The maximum shift of a host atom, maximum gap near the Fermi level and maximum atomic spin moment of point defects in crystals that contain hafnium

The table below lists the maximum shift of a host atom, maximum gap near the Fermi level and maximum atomic spin moment of 8 point defects in crystals that contain hafnium, all of which were calculated with PBEsol in the unnamed plane-wave code.

```
crystal	crystal structure	defect	max. shift of a host atom (Å)	max. gap near the Fermi level (eV)	max. spin moment of an atom (μB)
HfSiO4	F-43m	Si vacancy, cell of 23 atoms	0.61	3.0	1.0
ScHfTaO6	P4_2nm	Hf vacancy, cell of 35 atoms	0.71	3.2	0.9
ZrHfSi2O8	I-4m2	Si vacancy (site 2 of 2), cell of 47 atoms	0.09	4.0	0.8
Hf2TiVO8	Pm	O vacancy (site 1 of 8), cell of 23 atoms	0.37	2.6	0.7
HfTiO4	Pc	Ti vacancy, cell of 23 atoms	0.57	2.4	0.7
ZrHfTiGeO8	I-4	Ge vacancy, cell of 59 atoms	0.28	2.5	0.6
Hf2SiSnO8	I-4m2	Hf vacancy (4-fold site), cell of 23 atoms	0.26	2.8	0.5
Zr3HfS8	P1	F interstitial, cell of 25 atoms	1.36	0.4	0.2
```

Crystals with a larger maximum atomic spin moment tend to have a larger maximum gap near the Fermi level as well, although this is a general tendency and not a strict rule. When the Ti vacancy in HfTiO4 and the Hf vacancy in Hf2SiSnO8 are compared, the tendency is reversed: the Ti vacancy in HfTiO4 has the larger maximum atomic spin moment, 0.7 μB against 0.5 μB, yet its maximum gap near the Fermi level is smaller, 2.4 eV against 2.8 eV. Among the 3 crystals that contain silicon, the maximum gap near the Fermi level averages 3.3 eV, whereas the other crystals average 2.2 eV. At 4.0 eV, the maximum gap near the Fermi level of the Si vacancy in ZrHfSi2O8 is the largest in the table, whereas the F interstitial in Zr3HfS8 has the smallest maximum gap near the Fermi level, with 0.4 eV.